This page collects calculated minimum direct gaps for 11 crystals that contain tantalum. The calculations were carried out in Quantum ESPRESSO at the WC level. Prior to these calculations, the structures were relaxed with PBE. The mean atomic mass is derived from the formula of each crystal rather than calculated.

| crystal | structure | mean atomic mass (u) | minimum direct gap (eV) |
|---|---|---|---|
| LuTaO4 | P2/c | 69.99 | 4.40 |
| YTaO4 | P2/c | 55.64 | 4.37 |
| LaTaO4 | Cmc2_1 | 63.98 | 3.56 |
| Li2TaSbO6 | R3 | 41.26 | 3.34 |
| TaAlO4 | Pbcn | 45.32 | 3.33 |
| MgTa2O6 | P4_2/mnm | 53.58 | 2.87 |
| LuTaO4 | P-4m2 | 69.99 | 2.82 |
| Ta2ZnO6 | P4_2/mnm | 58.14 | 2.78 |
| LuTaO4 | Cmmm | 69.99 | 2.61 |
| ScTaO4 | Cmmm | 48.32 | 2.54 |
| KNaTaNbO6 | Pmmm | 43.19 | 1.82 |

The largest minimum direct gap in the table is found for LuTaO4 (P2/c) (4.40 eV), the smallest for KNaTaNbO6 (1.82 eV). In this table, mean atomic mass and minimum direct gap do not appear to be related in any clear way.